Calculated density of states near the Fermi level, lattice parameter b and mean nearest-neighbour distance of crystals of space group Pm that contain silicon

For each of 9 crystals of space group Pm that contain silicon, the table gives the density of states near the Fermi level, lattice parameter b and mean nearest-neighbour distance as calculated with PBE in CP2K 2026.2.

| crystal | DOS within 0.2 eV of the Fermi level (states/eV per atom) | b (Å) | mean nearest-neighbour distance (Å) |
|---|---|---|---|
| Zr2HfTiSi4 | 0.278 | 3.7611 | 2.5761 |
| HfTiW2Si4 | 0.364 | 4.0447 | 2.5504 |
| Hf3NiSi4 | 0.498 | 3.7657 | 2.4834 |
| Zr3NiSi4 | 0.517 | 3.7281 | 2.4802 |
| Ti2V2Si3Ge | 0.712 | 3.6614 | 2.4759 |
| PdPt3Si4 | 0.244 | 3.6033 | 2.4444 |
| Ti3NiSi4 | 0.591 | 3.7938 | 2.4326 |
| Ni3PtSi2Sn2 | 0.308 | 3.4882 | 2.4159 |
| Co2Pd2Si3Ge | 0.342 | 3.3714 | 2.3363 |

A larger lattice parameter b mostly goes with a larger mean nearest-neighbour distance in these crystals. The trend does not hold for Ti3NiSi4 relative to Zr3NiSi4: lattice parameter b 3.7938 Å against 3.7281 Å, mean nearest-neighbour distance 2.4326 Å against 2.4802 Å. The crystal with the larger lattice parameter b thus has the smaller mean nearest-neighbour distance. The lattice parameter b shows no steady trend down the group: Ti3NiSi4 3.7938 Å, Zr3NiSi4 3.7281 Å, Hf3NiSi4 3.7657 Å.